## Results for films with (010) faces that contain nitrogen: minimum direct gap, electron affinity and ionisation energy

The following table gives the minimum direct gap, electron affinity and ionisation energy for 10 films with (010) faces that contain nitrogen. The values are results of PBE calculations run in VASP.

| crystal | crystal structure | film | minimum direct gap (eV) | electron affinity (eV) | ionisation energy (eV) |
|---|---|---|---|---|---|
| YAl3N4(010) | Cm | 6.6 Å | 2.068 | 2.4 | 4.40 |
| ScGaN2(010) | Pmmn | 6.7 Å | 1.919 | 2.6 | 4.19 |
| Ti2N2O(010) | Cmc2_1 | 9.1 Å | 2.023 | 2.8 | 4.71 |
| Sc2GaN3(010) | Immm | 6.8 Å | 1.112 | 3.1 | 4.07 |
| ZrSiN2O(010) | Cc | 8.6 Å | 2.528 | 3.5 | 5.98 |
| AlGaB2N4(010) | – | 10 Å, Ga at the surface | 1.639 | 3.6 | 5.13 |
| Al2Ga2AsN3(010) | Cm | 6.8 Å | 1.326 | 3.8 | 5.15 |
| Al2InP2N(010) | – | 12 Å, N at the surface | 0.538 | 4.3 | 4.81 |
| B2AsN(010) | Cm | 7.0 Å | 0.511 | 4.4 | 4.87 |
| SiGeN2O(010) | Cm | 7.5 Å | 1.520 | 5.0 | 6.50 |

Among the entries, ZrSiN2O(010) has the largest minimum direct gap, at 2.528 eV, and B2AsN(010) has the smallest minimum direct gap, at 0.511 eV. Ordering the crystals by minimum direct gap shows that the electron affinity mostly runs the other way. Those with a larger minimum direct gap usually have a smaller electron affinity.

A counterexample is provided by ZrSiN2O(010) and ScGaN2(010). The former has the larger minimum direct gap, 2.528 eV as opposed to 1.919 eV, but the larger electron affinity, 3.5 eV as opposed to 2.6 eV. Taken as a group, the 3 crystals that contain oxygen have a mean minimum direct gap of 2.024 eV, against 1.302 eV for the rest of the table.